Films with (100) faces: calculated band gap, surface energy, ionisation energy and electron affinity

We calculated the band gap, surface energy, ionisation energy and electron affinity of 16 films with (100) faces with LDA in Quantum ESPRESSO. The table gives the values.

| crystal | crystal structure | film | band gap (eV) | surface energy (J/m²) | ionisation energy (eV) | electron affinity (eV) |
|---|---|---|---|---|---|---|
| Al2O3(100) | C2/m | 5.7 Å | 4.40 | 0.9 | 7.29 | 2.89 |
| HfO2(100) | P4_2/nmc | 19.5 Å | 3.72 | 1.7 | 5.83 | 2.10 |
| ZrO2(100) | P4_2/nmc | 7.1 Å | 3.35 | 1.4 | 6.05 | 2.70 |
| AlGaO3(100) | C2/m | 5.8 Å | 3.20 | 0.9 | 7.08 | 3.88 |
| HfTiO4(100) | I-4m2 | 7.7 Å | 3.05 | 0.9 | 7.13 | 4.08 |
| Sr2HfTiO6(100) | I4/m | 8.3 Å | 3.05 | 1.4 | 6.46 | 3.41 |
| Ga2O3(100) | C2/m | 5.9 Å | 2.36 | 0.7 | 7.33 | 4.97 |
| LiAgS(100) | Cmcm | 4.5 Å | 2.26 | 0.4 | 5.73 | 3.48 |
| ZnHgF4(100) | Cmmm | 7.0 Å | 1.65 | 0.4 | 8.58 | 6.93 |
| KAuCl4(100) | I4/mcm | 7.1 Å | 1.60 | 0.2 | 7.11 | 5.50 |
| ZnGeN2(100) | Pna2_1 | 8.1 Å | 1.12 | 1.9 | 5.78 | 4.66 |
| Ga2InAs3(100) | Imm2 | 8.1 Å | 0.92 | 0.7 | 5.10 | 4.18 |
| In3As2P(100) | C2 | 12.6 Å | 0.65 | 0.7 | 5.11 | 4.46 |
| ScIn3Te4(100) | I-42m | 4.1 Å | 0.62 | 0.3 | 5.19 | 4.56 |
| BeGaAgS3(100) | P-1 | 9.7 Å | 0.59 | 1.0 | 5.97 | 5.38 |
| GaCu2BSe4(100) | I-4 | 5.3 Å | 0.53 | 0.9 | 5.56 | 5.03 |

On the whole, the electron affinity was smaller where the band gap was larger, although the tendency was not strict. The tendency did not hold for ZnHgF4(100) and ScIn3Te4(100). Although the band gap of ZnHgF4(100) was larger (1.65 eV, compared with 0.62 eV), its electron affinity came out larger (6.93 eV, compared with 4.56 eV). The largest band gap in the table was found for Al2O3(100) (4.40 eV), the smallest band gap for GaCu2BSe4(100) (0.53 eV).